Below are the density of states near the Fermi level and volume per atom of 10 crystals of space group P-6m2. All values come from calculations with PBEsol in Quantum ESPRESSO.

| crystal | DOS within 0.2 eV of the Fermi level (states/eV per atom) | volume per atom (Å³) |
|---|---|---|
| MgPb2 | 0.48 | 27.3 |
| Cd3Te2Se | 0.33 | 25.8 |
| Ag3Sb | 0.34 | 19.2 |
| CaScGeH | 0.13 | 18.7 |
| Li6ZnCu | 0.40 | 15.4 |
| Pt4SiGe | 0.45 | 14.9 |
| TiNbAlC | 0.34 | 13.9 |
| NiRh5 | 1.77 | 13.1 |
| TiWSN | 0.56 | 12.2 |
| Ta2Nb2CrN5 | 0.30 | 10.2 |

Sorting the crystals by density of states near the Fermi level leaves the volume per atom without any clear order, so the two appear unrelated in this set. The largest volume per atom belongs to MgPb2, at 27.3 Å³. The smallest volume per atom belongs to Ta2Nb2CrN5, at 10.2 Å³.

These results do not tell us whether each crystal can actually be made. Some of them are known only from calculations.